The table lists the change in volume per atom and distance to the site's neighbours of 14 point defects in crystals that contain ruthenium, calculated with MACE-MPA-0 in MACE.

| crystal | crystal structure | defect | change in volume (%) | mean distance to neighbours (Å) |
|---|---|---|---|---|
| ZrRu | CsCl type | W-doped, cell of 32 atoms | -1.066 | 2.7848 |
| PtRu5 | Pmmn | 5% Ni | -0.691 | 2.6840 |
| IrRu | R-3m | Co-doped, cell of 32 atoms | -0.609 | 2.6904 |
| Ta3Ru | P4/mmm | Fe-doped, cell of 32 atoms | -0.411 | 2.7616 |
| AlCuRu | half-Heusler | Zn-doped, cell of 24 atoms | 0.091 | 2.4416 |
| TiNbRu2 | P4/mmm | 25% Ag, +1% biaxial strain in the (001) plane | 0.097 | 2.7910 |
| Ru | hcp | Ga-doped, cell of 36 atoms | 0.164 | 2.7280 |
| RuSn2 | I4/mcm | Ir-doped, cell of 24 atoms | 0.176 | 2.8348 |
| Al3CoNiRu | P3m1 | 16.7% Pd | 0.296 | 2.5821 |
| Ta4Ru3W | I4/mmm | Zr-doped, cell of 32 atoms | 0.633 | 2.7938 |
| Sr2FeRuO6 | Fm-3m | 8.33% N | 0.696 | 1.9467 |
| Al2CuRu | Cmme | Pd-doped, cell of 32 atoms | 0.750 | 2.7230 |
| PtRu2 | R32 | Au-doped, cell of 24 atoms | 1.202 | 2.7823 |
| Sr2RuO4 | I4/mmm | 12.5% Cl | 9.855 | 2.3072 |

The distance to the site's neighbours ranges from 1.9467 Å for Sr2FeRuO6 with 8.33% N to 2.8348 Å for Ir-doped RuSn2. In this set of crystals, the distance to the site's neighbours does not follow the change in volume per atom in any clear way.